Maximum shift of a host atom, density of states near the Fermi level and defect formation energy of point defects in crystals that contain carbon

For 7 point defects in crystals that contain carbon, the table gives the maximum shift of a host atom, density of states near the Fermi level and defect formation energy as calculated with PBEsol in VASP 6.6.1.

```
crystal,crystal structure,defect,max. shift of a host atom (Å),DOS within 0.4 eV of the Fermi level (states/eV per atom),defect formation energy (eV)
ZrHfCN,R3m,"He interstitial, cell of 29 atoms",0.09,0.238,3.94
TiVCN,R3m,"H interstitial, cell of 29 atoms",0.19,0.419,1.50
Sc2BC2,I4/mmm,"B-on-C antisite, −0.75% biaxial strain in the (001) plane, cell of 25 atoms",0.12,0.365,1.23
Ti2CN,R-3m,"C vacancy, cell of 27 atoms",0.11,0.316,0.79
TaNbC2,P2/m,"C vacancy (site 3 of 4), cell of 23 atoms",0.07,0.346,0.43
HfTaNbC3,Imm2,"Hf-on-Ta antisite, cell of 30 atoms",0.04,0.281,-0.72
Zr4CN,Cmmm,"N-on-C antisite, cell of 24 atoms",0.03,0.573,-2.30
```

The defect formation energy mostly increases along with the maximum shift of a host atom: a larger maximum shift of a host atom usually comes with a higher defect formation energy. Compared with the He interstitial in ZrHfCN, the B-on-C antisite in Sc2BC2 has a larger maximum shift of a host atom (0.12 Å against 0.09 Å) but a lower defect formation energy (1.23 eV against 3.94 eV), contrary to the trend. The He interstitial in ZrHfCN has the highest defect formation energy in the table (3.94 eV), and the N-on-C antisite in Zr4CN has the lowest defect formation energy (−2.30 eV). All defects are neutral, and their energies refer to atoms exchanged with the pure elements.